Here are calculated values for 16 crystals of two elements, covering density, formation energy and maximum zone-centre phonon frequency without LO shift, obtained with PET-MAD-S 1.6 using UPET 0.3.1. The mean atomic mass given in the table is derived from the formula alone.

```
crystal,structure,mean atomic mass (u),density (g/cm³),formation energy (eV/atom),"max. phonon at Γ, no LO shift (cm⁻¹)"
CdPb,WC type,160,9.7,0.086,93
ZnAu2,cubic Laves,153,13.6,0.132,246
InAg7,Fm-3m,109,10.1,-0.003,160
NbRu11,R32,100,12.0,-0.049,229
ZnTe,wurtzite,96,5.6,-0.588,180
Pt2Si3,P6_3/mmc,95,9.9,-0.534,336
CuBr,zinc blende,72,5.3,-0.423,136
PdS,NiAs type,69,7.0,-0.278,242
Ti6Ta,I4/mmm,67,6.4,0.108,217
MgAg,Cmcm,66,5.8,-0.154,218
ScAs,rock salt,60,4.8,-1.600,223
Sn3N4,I-43d,59,6.5,0.210,718
Si5Sn,I-4m2,43,3.2,0.095,483
ScAl2,cubic Laves,33,3.1,-0.538,466
LiAl3,Cu3Au type,22,2.3,-0.078,395
AlN,NiAs type,20,4.1,-1.339,780
```

The density is highest for ZnAu2, at 13.6 g/cm³, and lowest for LiAl3, at 2.3 g/cm³. Crystals with a higher density tend to have a higher mean atomic mass as well, though the trend is not strict. One pair that goes against the trend is Sn3N4 and CuBr. The density is 6.5 g/cm³ for Sn3N4 and 5.3 g/cm³ for CuBr, while the mean atomic mass is 59 u and 72 u, so the mean atomic mass of Sn3N4 is lower despite its higher density. The reason CuBr ends up less dense than Sn3N4 despite its heavier atoms is that each atom occupies more space, 22.52 Å³ compared with 14.99 Å³. Density is the mean atomic mass over the volume per atom, so the extra volume outweighs the extra mass. Likewise, the density of NbRu11 is higher than that of CdPb (12.0 g/cm³ compared with 9.7 g/cm³), although its mean atomic mass (100 u) is lower than the 160 u found for CdPb. Although its atoms are heavier, CdPb is the less dense of the two because they take up more room, with a volume per atom of 27.45 Å³ against 13.87 Å³ for NbRu11. Since density is mean atomic mass divided by volume per atom, the larger volume accounts for it. The mean density is 3.2 g/cm³ over the 3 crystals that contain aluminium and 7.7 g/cm³ over the others.